# Point defects in crystals that contain bismuth: maximum shift of a host atom and maximum gap near the Fermi level

The table below gives the calculated maximum shift of a host atom and maximum gap near the Fermi level of 11 point defects in crystals that contain bismuth, obtained with LDA in VASP.

| crystal | crystal structure | defect | max. shift of a host atom (Å) | max. gap near the Fermi level (eV) |
|---|---|---|---|---|
| TlBiTeSe | R3m | Te-on-Se antisite, cell of 28 atoms | 0.18 | 0.26 |
| GeBiSbTe4 | – | Te vacancy (next to 3 Bi and 3 Ge), sheet, cell of 27 atoms | 0.21 | 0.36 |
| Bi3SbSe6 | – | Bi-on-Se antisite (site 6 of 6), sheet, cell of 20 atoms | 0.11 | 0.39 |
| CuBiSeO | P4/nmm | Bi vacancy, cell of 31 atoms | 0.17 | 0.48 |
| BiSbTe3 | – | Sb vacancy, sheet, cell of 19 atoms | 2.44 | 0.50 |
| SnBiSbS4 | – | Bi-on-Sb antisite, sheet, cell of 28 atoms | 0.12 | 0.53 |
| BiSbTeSe2 | – | Se-on-Te antisite (next to 2 Bi and 4 Sb), sheet, cell of 20 atoms | 0.14 | 0.54 |
| ScBiTeSeS | – | Te-on-S antisite (next to 2 Bi and 4 Sc), sheet, cell of 20 atoms | 0.26 | 0.58 |
| BiSb3Te6 | – | Sb-on-Te antisite (site 5 of 6), sheet, cell of 20 atoms | 0.11 | 0.63 |
| ZrPbBi2O6 | R3 | Bi vacancy (site 1 of 2), cell of 29 atoms | 0.60 | 1.12 |
| MgTiBi2O6 | R3 | Ti-on-Bi antisite (site 2 of 2), cell of 30 atoms | 0.48 | 2.10 |

Knowing the maximum gap near the Fermi level of a crystal here says little about its maximum shift of a host atom.